Below are 13 crystals that contain copper with their Debye temperature, density of states near the Fermi level, elastic constant C44 and Poisson's ratio. All values were calculated with PBEsol using SIESTA.

| crystal | structure | elastic Debye temperature (K) | DOS within 0.2 eV of the Fermi level (states/eV per atom) | C44 (GPa) | Poisson's ratio |
|---|---|---|---|---|---|
| CuAu3 | Cu3Au type | 193.6 | 0.32 | 57.9 | 0.40 |
| Al2CuRu | P4/mmm | 510.8 | 0.30 | 111.9 | 0.27 |
| Cu3Ge | Cu3Au type | 341.4 | 0.31 | 61.8 | 0.35 |
| TiAlCu2 | Heusler | 453.8 | 0.41 | 114.0 | 0.31 |
| Cu3AsSe4 | P-43m | 215.4 | 0.46 | 23.8 | 0.39 |
| Cu3IO | Pm-3m | 146.1 | 0.31 | 10.9 | 0.46 |
| HfInCu2 | Heusler | 307.5 | 0.32 | 89.0 | 0.32 |
| LiCuSi | P-62m | 420.7 | 0.31 | 37.0 | 0.32 |
| Mg3CuO4 | Pm-3m | 777.6 | 0.17 | 118.9 | 0.22 |
| Al2Cu | antifluorite | 497.6 | 0.28 | 65.4 | 0.26 |
| CuTe | zinc blende | 90.2 | 0.76 | 9.3 | 0.47 |
| InCu3 | Cu3Au type | 298.3 | 0.28 | 72.0 | 0.36 |
| CdCu5 | P6/mmm | 354.3 | 0.33 | 51.8 | 0.32 |

The elastic constant C44 of Mg3CuO4 is the highest in the table, at 118.9 GPa, and that of CuTe the lowest, at 9.3 GPa. Where the Poisson's ratio is higher, the elastic constant C44 is mostly lower. For InCu3 and LiCuSi the order is different: InCu3 has the higher Poisson's ratio (0.36 versus 0.32), while its elastic constant C44 (72.0 GPa) is higher than that of LiCuSi (37.0 GPa). Cu3Ge relative to CdCu5 is a further case. Its Poisson's ratio is higher (0.35 and 0.32 respectively), whereas its elastic constant C44 is higher (61.8 GPa and 51.8 GPa respectively). Crystals that contain aluminium (3 in the table) average 97.1 GPa in elastic constant C44, and the rest 53.2 GPa.